### A look at electron affinity, ionisation energy and band gap in films that contain sulfur

The following table brings together 16 films that contain sulfur, with electron affinity, ionisation energy and band gap for each, as calculated with PBEsol in the program VASP.

| crystal | crystal structure | film | electron affinity (eV) | ionisation energy (eV) | band gap (eV) |
|---|---|---|---|---|---|
| Li2Ga2Se3S(010) | Cm | 3.9 Å | 3.570 | 6.32 | 2.75 |
| Cd2PbS3(100) | Imm2 | 4.2 Å | 3.127 | 5.60 | 2.47 |
| ZnGa2S3O(101) | – | 9 Å, O at the surface | 4.204 | 6.51 | 2.30 |
| Cd5Se2S3(010) | Cm | 4.2 Å | 3.849 | 5.87 | 2.02 |
| Ga2S3(010) | Cc | 9.6 Å | 4.292 | 6.20 | 1.91 |
| AgPS3(010) | C2/m | 6.7 Å | 3.908 | 5.74 | 1.83 |
| Zn2Cd2SeS3(11-20) | R3m | 10.0 Å | 4.158 | 5.85 | 1.69 |
| ZnAlPS(11-20) | R3m | 9.6 Å | 4.178 | 5.85 | 1.68 |
| Ba6Sr5Ca4S15(100) | – | 11 Å, Ca at the surface | 2.748 | 4.29 | 1.54 |
| SiSnSO3(010) | – | 9 Å, S at the surface | 4.315 | 5.50 | 1.19 |
| GaCuSeS(010) | Cc | 15.4 Å | 4.273 | 5.19 | 0.91 |
| Ge2SnS3(11-20) | P3m1 | 7.7 Å | 3.891 | 4.74 | 0.85 |
| PbSnS2(010) | Amm2 | 6.1 Å | 4.085 | 4.76 | 0.68 |
| Sn5Se4S(11-20) | R-3m | 8.4 Å | 3.883 | 4.55 | 0.67 |
| Cd3Se2S(11-20) | P-3m1 | 7.9 Å | 4.761 | 5.34 | 0.58 |
| PbS2(100) | I4/mcm | 12.1 Å | 4.378 | 4.71 | 0.33 |

There is a general trend linking the two properties. Crystals whose band gap is larger mostly have an ionisation energy that is higher too. Not every crystal follows suit. Although Ba6Sr5Ca4S15(100) exceeds Cd3Se2S(11-20) in band gap, with 1.54 eV against 0.58 eV, its ionisation energy of 4.29 eV is lower than that of Cd3Se2S(11-20), which is 5.34 eV.